**Crystals of space group Pmm2: lattice thermal conductivity at 300 K, minimum optical phonon frequency and volume per atom**

The following table holds calculated lattice thermal conductivity at 300 K, minimum optical phonon frequency and volume per atom for 10 crystals of space group Pmm2. The unnamed code was used with r2SCAN for all of them.

| crystal | lattice thermal conductivity at 300 K (W/(m K)) | min. optical phonon at Γ (cm⁻¹) | volume per atom (Å³) |
|---|---|---|---|
| Al3BAsP3 | 27 | 95 | 18.74 |
| CaTi2PbO6 | 4 | 84 | 12.97 |
| Al3InAsP3 | 33 | 76 | 22.32 |
| BeCdTeSe | 9 | 67 | 25.43 |
| GaIn3P4 | 41 | 66 | 24.29 |
| Al3InAs4 | 26 | 65 | 24.13 |
| Al6Sb5P | 29 | 53 | 27.78 |
| ZnCdTeSe | 6 | 48 | 28.64 |
| GaIn5AsP5 | 24 | 46 | 25.22 |
| MgZn5Te6 | 13 | 36 | 29.41 |

Compare the volume per atom with the minimum optical phonon frequency. Where the volume per atom is larger, the minimum optical phonon frequency tends to be lower. Not every pair follows the trend. For BeCdTeSe, the volume per atom is 25.43 Å³ and the minimum optical phonon frequency is 67 cm⁻¹. For Al3InAs4, they are 24.13 Å³ and 65 cm⁻¹. So BeCdTeSe has the larger volume per atom but the higher minimum optical phonon frequency. No crystal in the table has a volume per atom above that of MgZn5Te6, which is 29.41 Å³. No crystal has one below that of CaTi2PbO6, which is 12.97 Å³.